Here 15 crystals of three elements appear with their density of states near the Fermi level and density, each computed with vdW-DF-C09 using SIESTA.

| crystal | DOS within 0.2 eV of the Fermi level (states/eV per atom) | density (g/cm³) |
|---|---|---|
| Al3Ni2Rh (P4/mmm) | 0.392 | 6.707 |
| HfV3N4 (Cmmm) | 0.673 | 8.545 |
| HfGaAu (P-6m2) | 0.461 | 13.978 |
| AlBSb2 (R3m) | 0.038 | 4.863 |
| Pt2SiGe (Pmn2_1) | 0.236 | 12.855 |
| HfW3N4 (Cmmm) | 0.459 | 15.605 |
| Ta2AsP (Imm2) | 0.139 | 11.809 |
| Cu3Au3Sn2 (Pmm2) | 0.274 | 12.724 |
| BaTaO3 (cubic perovskite) | 0.227 | 8.939 |
| LaHfPt2 (Amm2) | 0.635 | 13.960 |
| ZrTiGe2 (Cmmm) | 0.454 | 6.790 |
| ZrTiGe2 (Pmn2_1) | 0.284 | 6.848 |
| Ti4Si3Ge (R3) | 0.726 | 4.718 |
| Ag2BC2 (I4/mmm) | 0.364 | 6.751 |
| HgPb2Se3 (Immm) | 0.105 | 8.664 |

The density and the density of states near the Fermi level show no clear relation in this table.